Below are 19 crystals of three elements with their elastic constant C13 and elastic constant C12, as calculated in GPAW with LDA.

| crystal | C13 (GPa) | C12 (GPa) |
|---|---|---|
| AlCuO2 (R-3m) | 108.2 | 85.11 |
| AlInAs2 (R3m) | 37.8 | 44.77 |
| BaMg2Sb2 (P-3m1) | 25.2 | 24.89 |
| InBSb2 (P-4m2) | 52.1 | 42.46 |
| ZrGeO4 (I-4m2) | 148.1 | 107.76 |
| HfTiN2 (P-6m2) | 148.1 | 168.67 |
| ZnCdO2 (P-4m2) | 132.5 | 90.22 |
| Ga2AsP (P-4m2) | 61.4 | 32.93 |
| GaBP2 (P3m1) | 47.5 | 56.27 |
| TaNbC2 (P-3m1) | 210.4 | 149.10 |
| TaMoC2 (P-3m1) | 267.3 | 159.35 |
| HfGeO4 (I-4m2) | 154.1 | 112.09 |
| BaMg2As2 (P-3m1) | 29.9 | 29.21 |
| GaInAs2 (P-4m2) | 51.5 | 31.97 |
| SnSiO4 (I4_1md) | 171.0 | 19.17 |
| KAuCl4 (I4/mcm) | 19.1 | 18.09 |
| CoRuSi2 (P4/mmm) | 176.5 | 213.92 |
| Zn2CdS3 (I-4m2) | 69.2 | 42.59 |
| SrMgO2 (R-3m) | 72.8 | 93.05 |

There is a rough trend that the elastic constant C12 is higher where the elastic constant C13 is higher. The trend breaks for SnSiO4 and GaBP2. SnSiO4 has an elastic constant C13 of 171.0 GPa and GaBP2 one of 47.5 GPa, yet the elastic constant C12 is 19.17 GPa for SnSiO4 and 56.27 GPa for GaBP2, so lower for SnSiO4. Averaged over the 4 crystals that contain arsenic, the elastic constant C12 is 34.72 GPa. For the rest it is 92.18 GPa. The highest elastic constant C12 in the table belongs to CoRuSi2 (213.92 GPa), the lowest elastic constant C12 to KAuCl4 (18.09 GPa).